**Calculated work function, density of states near the Fermi level and surface energy of films that contain titanium**

Listed below are the work function, density of states near the Fermi level and surface energy of 14 films that contain titanium, as calculated in Quantum ESPRESSO with PBEsol.

| crystal | crystal structure | film | work function (eV) | DOS within 0.2 eV of the Fermi level (states/eV per atom) | surface energy (J/m²) |
|---|---|---|---|---|---|
| TiAlCo2(110) | P4/mmm | 8.3 Å | 4.6 | 0.45 | 2.0 |
| Ti2Ta2Nb2C3(001) | C2/m | 21.7 Å | 4.5 | 0.60 | 2.7 |
| Ti2AlMo(110) | Heusler | 8.9 Å | 4.5 | 1.02 | 2.3 |
| Ti2W3(100) | C2/m | 19.3 Å | 4.4 | 1.11 | 3.5 |
| TiWO4(100) | I-4m2 | 3.9 Å | 4.1 | 0.50 | 0.9 |
| Hf2TiN3(10-10) | P-3m1 | 10.8 Å | 4.0 | 0.37 | 2.9 |
| TiVSi2(010) | Cmmm | 8.4 Å | 4.0 | 0.79 | 1.5 |
| HfTiSi(001) | Cmcm | 10.7 Å | 3.9 | 1.19 | 1.6 |
| TiNbAlC(10-10) | P-3m1 | 13.3 Å | 3.9 | 0.56 | 3.0 |
| TiVCN(11-20) | R3m | 8.8 Å | 3.8 | 0.41 | 3.1 |
| TiSi(010) | Cmmm | 16.5 Å | 3.7 | 0.64 | 1.4 |
| TiNiSi2(001) | Pmmn | 9.7 Å | 3.7 | 0.67 | 1.4 |
| TiMoN(11-20) | P3m1 | 6.0 Å | 3.6 | 0.67 | 2.9 |
| ZrTi5N6(100) | C2/m | 6.4 Å | 3.1 | 0.37 | 1.7 |

The highest surface energy in the table belongs to Ti2W3(100), at 3.5 J/m², while the lowest is that of TiWO4(100), at 0.9 J/m². There is no evident relation in this table between the surface energy of a crystal and its work function. A mean surface energy of 1.5 J/m² is found for the 4 crystals that contain silicon, compared with 2.5 J/m² for the rest of the table.